### Crystals of three elements: band gap and mean nearest-neighbour distance

The table lists band gap and mean nearest-neighbour distance for 11 crystals of three elements, all computed with SCAN in VASP.

```
crystal                band gap (eV)  mean nearest-neighbour distance (Å)
Sr4TeS3 (Pm-3m)                 2.61                                3.116
AlBiO3 (I4/mcm)                 1.86                                2.008
Nb2MoO8 (Cmm2)                  1.63                                1.855
CsMnSb (P4/nmm)                 0.90                                3.115
YIn5N6 (P31m)                   0.77                                2.168
Al5Sb2P3 (R3m)                  0.58                                2.425
CaPd2Ge2 (I4/mmm)               0.00                                2.644
ZrPtGe2 (Pmn2_1)                0.00                                2.562
Ge5SnPb4 (I-4m2)                0.00                                2.720
PtSiGe (half-Heusler)           0.00                                2.522
TaNbC (P3m1)                    0.00                                2.183
```

- Sr4TeS3 and CsMnSb have nearly the same mean nearest-neighbour distance (3.116 Å, 3.115 Å) but clearly different band gap: 2.61 eV vs 0.90 eV.
- I see no consistent link between the mean nearest-neighbour distance and the band gap in these data.
- The 4 crystals that contain germanium have a mean band gap of 0.00 eV, the others 1.19 eV.